For 11 crystals of space group P4/mmm, the table gives the density, formation energy and volume per atom as calculated with PET-MAD-S 1.6 in UPET.

| crystal | density (g/cm³) | formation energy (eV/atom) | volume per atom (Å³) |
|---|---|---|---|
| BaCaF4 | 4.26 | -4.1834 | 16.479 |
| BaCdF4 | 5.58 | -3.2896 | 16.142 |
| NaSnBr2Cl | 3.05 | -1.1705 | 36.633 |
| Al2RhIr | 10.85 | -1.1040 | 13.359 |
| GaAlN2 | 5.88 | -0.8244 | 8.813 |
| AuHF2 | 6.45 | -0.6208 | 15.187 |
| Hf2H4SeS | 5.10 | -0.3992 | 19.228 |
| TaMoC2 | 11.64 | -0.3102 | 10.736 |
| NbMoC2 | 8.14 | -0.2798 | 10.860 |
| VMoC2 | 7.29 | -0.2308 | 9.739 |
| CuPt | 15.91 | -0.1716 | 13.499 |

A higher formation energy is, for the most part, accompanied by a higher density. The tendency does not hold for Hf2H4SeS and Al2RhIr. Although Hf2H4SeS has a higher formation energy (-0.3992 eV/atom, compared with -1.1040 eV/atom), its density is lower: 5.10 g/cm³ against 10.85 g/cm³.